## Comparing maximum zone-centre phonon frequency without LO shift and mean nearest-neighbour distance across crystals of space group P3m1

We used UPET with PET-MAD-S 1.6 to calculate the maximum zone-centre phonon frequency without LO shift and mean nearest-neighbour distance of 11 crystals of space group P3m1. The table shows what came out.

| crystal | max. phonon at Γ, no LO shift (cm⁻¹) | mean nearest-neighbour distance (Å) |
|---|---|---|
| Al2GaBi3 | 302 | 2.76 |
| Al2GaSb3 | 323 | 2.67 |
| Au2ICl | 237 | 2.53 |
| Zn2Hg2TeSe2S | 297 | 2.51 |
| Al2GaAs3 | 378 | 2.46 |
| CaZn2Cd3S6 | 369 | 2.45 |
| TaNbP2 | 444 | 2.43 |
| Ta3MoC2 | 630 | 2.17 |
| TaWN | 552 | 2.15 |
| AlIn4SbN6 | 748 | 2.10 |
| YGa5N6 | 767 | 1.97 |

- Looking at the maximum zone-centre phonon frequency without LO shift, the two ends are YGa5N6 (767 cm⁻¹) and Au2ICl (237 cm⁻¹).
- Crystals with a higher maximum zone-centre phonon frequency without LO shift mostly have a smaller mean nearest-neighbour distance.
- One case that goes against this is Al2GaBi3 compared with Au2ICl. With a maximum zone-centre phonon frequency without LO shift of 302 cm⁻¹ against 237 cm⁻¹, Al2GaBi3 has the higher maximum zone-centre phonon frequency without LO shift, but its mean nearest-neighbour distance of 2.76 Å is larger than the 2.53 Å of Au2ICl.

One limitation is that calculations like this say nothing about whether each crystal can be made. Some are so far only on paper.